Each of the 10 crystals that contain caesium in the table has its volume per atom and band gap from a calculation with AM05, run in SIESTA.

```
crystal               volume per atom (Å³)  band gap (eV)
CsRb4Ca2As3 (I4/mmm)                  36.7            0.0
CsTlSnF6 (P3m1)                       20.6            4.7
CsF (rock salt)                       27.5            5.4
CsRbCd2Br6 (Fm-3m)                    34.2            0.5
Cs3Rb2Ca2As3 (Imm2)                   37.9            0.3
CsYCdSe3 (Cmcm)                       31.7            2.2
Cs2TaAgS4 (Fddd)                      32.8            2.6
Cs2O (R-3m)                           35.7            0.9
CsKAu2 (P4/mmm)                       33.8            0.0
Cs5Sr2Sb3 (I4/mmm)                    48.0            0.5
```

The volume per atom and the band gap tend to move in opposite directions: a larger volume per atom usually comes with a smaller band gap. Cs5Sr2Sb3 and CsKAu2 go against the tendency. With 48.0 Å³ against 33.8 Å³, the volume per atom of Cs5Sr2Sb3 is larger, while its band gap, 0.5 eV, is larger than that of CsKAu2, 0.0 eV. Among the 3 crystals that contain rubidium, the mean band gap is 0.3 eV. The other crystals give a mean of 2.3 eV.